## Calculated ionisation energy and band gap of films with (11-20) faces

We calculate the ionisation energy and band gap of 7 films with (11-20) faces with PBE+D4 in CP2K, and the table below gives the results. These calculations start from structures that we relax beforehand with LDA.

| crystal | crystal structure | film | ionisation energy (eV) | band gap (eV) |
|---|---|---|---|---|
| Na2BrCl(11-20) | R-3m | 15.9 Å | 6.0 | 4.1 |
| Al2AsP(11-20) | P3m1 | 3.9 Å | 5.9 | 2.1 |
| Ga2SbP(11-20) | – | 8 Å, P at the surface | 5.2 | 1.4 |
| Ga2SbAs(11-20) | – | 8 Å, As at the surface | 4.9 | 1.2 |
| GaSb(11-20) | – | 8 Å, Sb at the surface | 4.7 | 1.0 |
| AlGaBiAs(11-20) | R3m | 8.4 Å | 4.5 | 0.7 |
| InN(11-20) | wurtzite | 5.3 Å | 5.2 | 0.4 |

The ionisation energy tends to rise with the band gap: where the band gap is larger, the ionisation energy is mostly higher too. The tendency does not hold for GaSb(11-20) and InN(11-20). Although GaSb(11-20) has the larger band gap of the two, 1.0 eV against 0.4 eV, its ionisation energy of 4.7 eV is lower than the 5.2 eV of InN(11-20). The ionisation energy is highest for Na2BrCl(11-20), at 6.0 eV, and lowest for AlGaBiAs(11-20), at 4.5 eV. The mean ionisation energy comes to 4.8 eV for the 4 crystals that contain gallium and to 5.7 eV for the others.